## Films that contain cobalt: maximum atomic spin moment, density of states near the Fermi level and work function

For 12 films that contain cobalt, the maximum atomic spin moment, density of states near the Fermi level and work function shown below come from calculations with WC, run in SIESTA. These values rest on structures that had already been relaxed with a different method, PBE.

| crystal | crystal structure | film | max. spin moment of an atom (μB) | DOS within 0.2 eV of the Fermi level (states/eV per atom) | work function (eV) |
|---|---|---|---|---|---|
| ScTaCo2(110) | P4/mmm | 6.5 Å | 0.537 | 0.790 | 3.56 |
| Fe3Co2B5(010) | – | 7 Å, Co at the surface | 1.343 | 0.842 | 5.10 |
| Al2CoCuRu2(100) | Cmmm | 8.2 Å | 1.430 | 1.108 | 4.57 |
| ZnCo(10-10) | NiAs type | 6.8 Å | 1.552 | 0.937 | 4.39 |
| CoAg(11-20) | R-3m | 5.4 Å | 1.911 | 1.233 | 4.01 |
| Co2PdPt(110) | Pmmm | 6.5 Å | 2.033 | 1.225 | 5.15 |
| FeCoB2(100) | Pmn2_1 | 4.5 Å | 2.070 | 0.652 | 5.01 |
| CoNi3Pd2(010) | Amm2 | 3.7 Å | 2.083 | 1.570 | 4.74 |
| FeCo(110) | CsCl type | 6.0 Å | 2.904 | 0.751 | 4.72 |
| MnFe2CoNi2(001) | P2/m | 6.1 Å | 3.267 | 0.704 | 4.75 |
| FeCo2Pt3(010) | C2/m | 7.6 Å | 3.284 | 1.201 | 4.80 |
| MnCoP(010) | Pnma | 6.9 Å | 3.437 | 0.672 | 4.30 |

MnCoP(010) tops the list for maximum atomic spin moment with 3.437 μB, while ScTaCo2(110) comes last with 0.537 μB. As for density of states near the Fermi level and maximum atomic spin moment, the table gives no sign that one tracks the other. Take Co2PdPt(110) and FeCo2Pt3(010). Their densities of states near the Fermi level almost coincide at 1.225 states/eV per atom and 1.201 states/eV per atom, but their maximum atomic spin moments, 2.033 μB and 3.284 μB, are clearly apart.